### Computed densities for a set of crystals of space group P6/mmm

For 15 crystals of space group P6/mmm, the table reports densities as obtained from calculations with PBE. These calculations were carried out in the unnamed code. The column of mean atomic masses is derived from the formulas, not from the calculations.

| crystal | density (g/cm³) | mean atomic mass (u) |
|---|---|---|
| NaTiB4 | 3.15 | 19.0 |
| Na3B | 1.16 | 19.9 |
| CaCu3C2 | 5.98 | 42.5 |
| V4Si | 4.05 | 46.4 |
| Zn2GaO2 | 4.26 | 46.5 |
| SrO | 3.54 | 51.8 |
| BaTiO2 | 4.70 | 54.3 |
| Si2Br3 | 2.79 | 59.2 |
| V2Br | 6.23 | 60.6 |
| Al2Au | 7.73 | 83.6 |
| Bi2H3 | 6.87 | 84.2 |
| ZnCd2Se3 | 4.04 | 87.9 |
| Ru2Sn | 10.74 | 106.9 |
| Ir2O | 16.41 | 133.5 |
| CdIr | 12.53 | 152.3 |

In most cases, a higher density goes with a higher mean atomic mass. One exception concerns CaCu3C2 and Si2Br3. Of the two, CaCu3C2 has the higher density, at 5.98 g/cm³ compared with 2.79 g/cm³. Its mean atomic mass of 42.5 u is nevertheless lower than the 59.2 u found for Si2Br3. Density equals mean atomic mass divided by volume per atom. For Si2Br3 the volume per atom is 35.2 Å³, compared with 11.8 Å³ for CaCu3C2. This larger volume outweighs the heavier atoms of Si2Br3. Si2Br3 is therefore the less dense crystal. At 16.41 g/cm³, the density of Ir2O is the highest in the set. At 1.16 g/cm³, that of Na3B is the lowest.